For 13 crystals of space group C2/m that contain nitrogen I calculated the mean nearest-neighbour distance and band gap with r2SCAN+rVV10, using VASP 6.6.1. The results are in the table below.

| crystal | mean nearest-neighbour distance (Å) | band gap (eV) |
|---|---|---|
| PdH12N6O4 | 1.12 | 0.2 |
| NiH12N6O4 | 1.13 | 1.7 |
| AlB2N3 | 1.49 | 3.4 |
| GaB2N3 | 1.49 | 2.6 |
| AlBN2 | 1.53 | 3.5 |
| GaBN2 | 1.54 | 2.8 |
| B2PN | 1.56 | 0.8 |
| InBN2 | 1.62 | 0.4 |
| TaMo3N2 | 2.11 | 0.0 |
| WMo3N2 | 2.11 | 0.0 |
| ZrTi5N6 | 2.12 | 0.0 |
| ZrMo5N6 | 2.13 | 0.0 |
| ZrHf5N6 | 2.24 | 0.0 |

On the whole, band gap falls as mean nearest-neighbour distance rises in this table, with some exceptions. One exception is GaBN2: its mean nearest-neighbour distance is larger than that of PdH12N6O4 (1.54 Å against 1.12 Å), yet its band gap is larger (2.8 eV against 0.2 eV). AlBN2 and NiH12N6O4 likewise do not fit. Of the two, AlBN2 has the larger mean nearest-neighbour distance, 1.53 Å as opposed to 1.13 Å, yet I get a band gap of 3.5 eV for AlBN2, which is larger than the 1.7 eV of NiH12N6O4. For GaBN2 the mean nearest-neighbour distance is 1.54 Å and for B2PN it is 1.56 Å, nearly the same, while the band gap is 2.8 eV for GaBN2 and 0.8 eV for B2PN. Down the group, the mean nearest-neighbour distance rises each time: AlBN2 1.53 Å, GaBN2 1.54 Å, InBN2 1.62 Å. Of all entries, ZrHf5N6 has the largest mean nearest-neighbour distance, at 2.24 Å, and PdH12N6O4 has the smallest, at 1.12 Å.